Here are the effective electron mass and minimum direct gap for 6 crystals that contain oxygen. All values were calculated with RPBE, using PySCF. I should mention that the geometries were relaxed with PBE before these calculations were done.

```
crystal                    electron mass (mₑ)  minimum direct gap (eV)
HfGeO4 (P-4m2)                          0.235                      0.9
PbZrO3 (cubic perovskite)               0.274                      2.4
HfPbO3 (cubic perovskite)               0.274                      2.4
BaZr2SnO6 (Amm2)                        0.733                      3.5
KLaTi2O6 (Amm2)                         0.965                      2.5
KYTi2O6 (Amm2)                          1.779                      2.8
```

KYTi2O6 has the largest effective electron mass in the table, 1.779 mₑ, and HfGeO4 the smallest, 0.235 mₑ. There is a general tendency for the minimum direct gap and the effective electron mass to rise together, though not in every case. Compare BaZr2SnO6 and KLaTi2O6: the minimum direct gap is larger for BaZr2SnO6 (3.5 eV, against 2.5 eV), but the effective electron mass is smaller (0.733 mₑ, against 0.965 mₑ).

Some of these crystals exist only on paper, and calculations like these don't show which of them can actually be made.